This table gathers 7 crystals of space group P-4m2 that contain tellurium and gives the lattice parameter c, volume per atom, formation energy and band gap of each, as PBE+D3(BJ) predicts them in Quantum ESPRESSO.

```
crystal,c (Å),volume per atom (Å³),formation energy (eV/atom),band gap (eV)
Cd2TeSe,6.269,31.22,-0.43,0.485
ZnCdTe2,6.349,31.31,-0.34,0.887
MgCdTe2,6.433,33.84,-0.57,1.518
HgCdTe2,6.529,35.08,-0.20,0.000
NaLiHgTe2,6.725,30.01,-0.49,0.394
KNaHgTe2,6.870,36.54,-0.41,0.000
NaAgHgTe2,6.877,29.85,-0.22,0.000
```

No crystal here has a volume per atom above that of KNaHgTe2, 36.54 Å³, and none falls below that of NaAgHgTe2, 29.85 Å³. The volume per atom and the lattice parameter c show no clear relation in this table.

Band gaps from PBE+D3(BJ) usually come out smaller than measured ones.